**Crystals that contain oxygen: density and volume per atom**

Calculated values of density and volume per atom for 10 crystals that contain oxygen follow. Method: PET-OMat-S. Program: UPET 0.3.1. The mean atomic mass requires no calculation beyond the formula.

<table>
<tr><th>crystal</th><th>density (g/cm³)</th><th>mean atomic mass (u)</th><th>volume per atom (Å³)</th></tr>
<tr><td>GaCuW2O8 (C2/c)</td><td>7.712</td><td>52</td><td>11.28</td></tr>
<tr><td>CaNi2O4 (Cmcm)</td><td>5.061</td><td>32</td><td>10.38</td></tr>
<tr><td>WO3 (P-42_1m)</td><td>6.707</td><td>58</td><td>14.35</td></tr>
<tr><td>KAlSiO4 (P6_3)</td><td>2.507</td><td>23</td><td>14.97</td></tr>
<tr><td>PbO2 (rutile)</td><td>8.916</td><td>80</td><td>14.85</td></tr>
<tr><td>K2Li8TaNbO10 (P1)</td><td>3.798</td><td>26</td><td>11.28</td></tr>
<tr><td>Zn3P2O8 (C2/c)</td><td>3.591</td><td>30</td><td>13.73</td></tr>
<tr><td>Y2NiO4 (I4/mmm)</td><td>5.827</td><td>43</td><td>12.23</td></tr>
<tr><td>YCr2BiO6 (R3)</td><td>6.395</td><td>50</td><td>12.93</td></tr>
<tr><td>SrLaGaO4 (I4mm)</td><td>6.243</td><td>51</td><td>13.69</td></tr>
</table>

Of all entries, KAlSiO4 shows the largest volume per atom (14.97 Å³) and CaNi2O4 the smallest volume per atom (10.38 Å³). In this set, the mean atomic mass is no guide to the volume per atom. Similar mean atomic mass, different volume per atom: GaCuW2O8 with 52 u and 11.28 Å³, SrLaGaO4 with 51 u and 13.69 Å³.